# Results for crystals of three elements: formation energy and volume per atom

Listed below are the formation energy and volume per atom of 8 crystals of three elements. The numbers come from calculations with PBE as the method and VASP 6.6.1 as the code.

| crystal | formation energy (eV/atom) | volume per atom (Å³) |
|---|---|---|
| TmNiAs (P6_3/mmc) | -1.042 | 17.7 |
| Cs3IBr2 (P-6m2) | -1.774 | 53.6 |
| Sc3Co13B2 (P6/mmm) | -0.236 | 12.1 |
| KFe2As2 (I4/mmm) | -0.294 | 19.9 |
| Co6AuGe4 (R-3m) | 0.000 | 12.8 |
| Nd3Ga10Ni (Pmmm) | -0.557 | 20.1 |
| ScVSi2 (Pmma) | -0.337 | 15.3 |
| Mg3PbS4 (Pm-3m) | -1.052 | 20.7 |

In the formation energy column, the top value is found for Co6AuGe4 and the bottom value for Cs3IBr2, 0.000 eV/atom and -1.774 eV/atom respectively. As a rule, where the formation energy is higher, the volume per atom is smaller. The formation energy of KFe2As2 is higher than that of TmNiAs, -0.294 eV/atom compared with -1.042 eV/atom, and still its volume per atom is larger: 19.9 Å³ for KFe2As2, 17.7 Å³ for TmNiAs. The densities here are likely to be slightly too low, since PBE usually gives volumes slightly larger than measured.